## Calculated band gap and electron affinity for sheets that contain fluorine

The following table gathers the band gap and electron affinity of 6 sheets that contain fluorine. All values come from calculations with HSEsol, carried out in VASP. The crystal structures used here had been relaxed beforehand with PBE.

| crystal | band gap (eV) | electron affinity (eV) |
|---|---|---|
| SiSnF8 | 6.582 | 5.9 |
| GeSnF8 | 6.233 | 6.2 |
| TiSnF8 | 6.040 | 6.4 |
| CdF2 | 5.830 | 4.6 |
| CuF2 | 4.550 | 5.4 |
| SnPbF8 | 4.493 | 7.6 |

The band gap ranges from 4.493 eV for SnPbF8 up to 6.582 eV for SiSnF8. The band gap does not appear to follow the electron affinity in any clear way across this table.